We look at 7 chlorine-doped crystals that contain oxygen. Their maximum gap near the Fermi level and distance to the site's neighbours were calculated with PBEsol. The code was Quantum ESPRESSO.

| crystal | crystal structure | defect | max. gap near the Fermi level (eV) | mean distance to neighbours (Å) |
|---|---|---|---|---|
| Au2O3 | Fdd2 | Cl-doped, cell of 30 atoms | 0.580 | 2.3004 |
| SbAsO4 | – | Cl-doped, sheet, cell of 24 atoms | 1.540 | 2.4497 |
| La2O3 | P-3m1 | Cl-doped, cell of 30 atoms | 3.523 | 2.7178 |
| Cu2O | Pn-3m | Cl-doped, cell of 24 atoms | 0.568 | 2.1593 |
| MgZn3O4 | P3m1 | Cl-doped, cell of 32 atoms | 1.019 | 2.3607 |
| Mg2ZnO3 | Immm | Cl-doped, cell of 30 atoms | 2.562 | 2.3992 |
| MgZn5O6 | P31m | Cl-doped, cell of 36 atoms | 1.153 | 2.3957 |

The maximum gap near the Fermi level ranges from 0.568 eV for Cl-doped Cu2O to 3.523 eV for Cl-doped La2O3. Distance to the site's neighbours and maximum gap near the Fermi level tend to go together. Where the distance to the site's neighbours is larger, the maximum gap near the Fermi level is usually larger too. The tendency does not hold for Cl-doped SbAsO4 and Cl-doped Mg2ZnO3. The distance to the site's neighbours is 2.4497 Å for Cl-doped SbAsO4 and 2.3992 Å for Cl-doped Mg2ZnO3. The maximum gap near the Fermi level is 1.540 eV for Cl-doped SbAsO4 and 2.562 eV for Cl-doped Mg2ZnO3, so smaller for Cl-doped SbAsO4. The distance to the site's neighbours of Cl-doped Mg2ZnO3 is 2.3992 Å. For Cl-doped MgZn5O6, it is 2.3957 Å, nearly the same. But the maximum gap near the Fermi level values are 2.562 eV and 1.153 eV.